Table of bulk modulus and mean nearest-neighbour distance for crystals of space group Pm-3m

The following table holds the bulk modulus and mean nearest-neighbour distance of 19 crystals of space group Pm-3m. The values come from calculations in tblite with GFN1-xTB.

| crystal | bulk modulus (GPa) | mean nearest-neighbour distance (Å) |
|---|---|---|
| Ag4Br3Cl | 54.69 | 2.8993 |
| Ag4BrCl3 | 58.19 | 2.8282 |
| CuAg3Br4 | 58.27 | 2.8816 |
| Cu3AgBr4 | 64.93 | 2.7745 |
| Ga3InAs4 | 82.13 | 2.6706 |
| Al4AsP3 | 89.62 | 2.5690 |
| ScGa3N4 | 90.41 | 2.1381 |
| Si4Ge3Sn | 108.80 | 2.6611 |
| TiIn3N4 | 116.62 | 2.2905 |
| TiGa3N4 | 118.19 | 2.1515 |
| V4CN3 | 183.45 | 2.0353 |
| SiGe3C4 | 183.82 | 2.1679 |
| B4P3N | 208.14 | 2.1143 |
| V4C3N | 208.24 | 2.0529 |
| HfV3C4 | 228.36 | 2.1251 |
| ZrV3C4 | 233.82 | 2.1265 |
| Ti4CN3 | 245.60 | 2.1085 |
| Ti4C3N | 265.51 | 2.1301 |
| B4PN3 | 273.63 | 1.9147 |

The bulk modulus is highest for B4PN3, at 273.63 GPa, and lowest for Ag4Br3Cl, at 54.69 GPa. The bulk modulus and the mean nearest-neighbour distance tend to move in opposite directions: where the bulk modulus is higher, the mean nearest-neighbour distance is mostly smaller. Compared with V4CN3, Ti4C3N has a higher bulk modulus (265.51 GPa against 183.45 GPa) but a mean nearest-neighbour distance that is larger (2.1301 Å against 2.0353 Å). This pair runs against the tendency.